## Results for crystals of three elements (density and volume per atom)

What follows are calculated density and volume per atom for 10 crystals of three elements. I did the calculations in VASP at the PBE level. Unlike the other columns, the mean atomic mass needs no calculation. The formula determines it.

| crystal | structure | mean atomic mass (u) | density (g/cm³) | volume per atom (Å³) |
|---|---|---|---|---|
| Ga2SnSe3 | P-4m2 | 82.5 | 5.4 | 25.24 |
| Ga2Ge2Se3 | P-62m | 74.5 | 2.6 | 47.22 |
| HfAlB4 | P6/mmm | 41.5 | 7.4 | 9.29 |
| HfH3Cl | P-3m1 | 43.4 | 6.4 | 11.28 |
| Al2GaP3 | P4mm | 36.1 | 3.5 | 17.08 |
| K2WF | P6_3/mmc | 70.3 | 6.0 | 19.46 |
| MgTl2O2 | P-3m1 | 93.0 | 8.1 | 19.01 |
| Si4BN3 | F222 | 20.6 | 2.4 | 14.37 |
| NbSnS4 | P4/mmm | 56.6 | 4.6 | 20.23 |
| MgSi4N | Cmmm | 25.1 | 2.5 | 16.64 |

Ga2Ge2Se3 comes out on top in volume per atom at 47.22 Å³, while HfAlB4 sits at the bottom with 9.29 Å³. I see a general trend: a higher mean atomic mass usually comes with a larger volume per atom. One case that goes against this is HfAlB4 and Si4BN3: HfAlB4 has the higher mean atomic mass of the two (41.5 u against 20.6 u), yet its volume per atom of 9.29 Å³ is smaller than the 14.37 Å³ of Si4BN3. The 3 crystals that contain gallium have a mean volume per atom of 29.85 Å³. For the others it is 15.75 Å³.